Ionisation energy, minimum direct gap and electron affinity for films that contain aluminium

The table lists 11 films that contain aluminium. For each, it gives the ionisation energy, minimum direct gap and electron affinity. The values were calculated with HSE06 in VASP 6.6.1. The crystal structures had been relaxed with r2SCAN before these calculations.

```
crystal             crystal structure    film  ionisation energy (eV)  minimum direct gap (eV)  electron affinity (eV)
Al2In2P3N(11-20)                 P3m1   7.7 Å                   5.849                    1.933                   3.916
AlN(110)                    rock salt  10.0 Å                   5.405                    2.333                   3.072
AlIn2SbP2(010)                   Imm2   4.3 Å                   4.889                    1.644                   3.245
Al2SbAs(11-20)                   P3m1  10.4 Å                   5.423                    1.976                   3.712
Al3GaIn2As3P3(010)                 Cm   6.1 Å                   5.670                    1.266                   4.479
Al2InSb3(100)                   I-4m2   4.4 Å                   5.388                    1.876                   3.512
Al2PN(11-20)                     P3m1   6.9 Å                   5.765                    2.420                   3.344
AlInCu2O4(10-10)                P-3m1  13.3 Å                   5.630                    2.200                   3.977
Al2Ga3Sb4As(100)                 Imm2   6.4 Å                   5.131                    0.930                   4.558
Al5GaN6(10-10)                   P31m  14.1 Å                   6.640                    4.230                   2.410
NbAlO4(010)                      Pbcn  11.3 Å                   7.913                    4.337                   3.653
```

We saw a tendency in the table. Where the ionisation energy was higher, the minimum direct gap was mostly larger too. Al2In2P3N(11-20) went against this. Its ionisation energy was higher than that of AlN(110) (5.849 eV against 5.405 eV). Yet its minimum direct gap was smaller: 1.933 eV against 2.333 eV.

Al3GaIn2As3P3(010) was another exception. Its ionisation energy was higher than that of Al2SbAs(11-20) (5.670 eV against 5.423 eV). Yet its minimum direct gap was smaller than that of Al2SbAs(11-20) (1.266 eV against 1.976 eV). The 3 crystals that contain arsenic had a mean minimum direct gap of 1.391 eV. The others averaged 2.622 eV.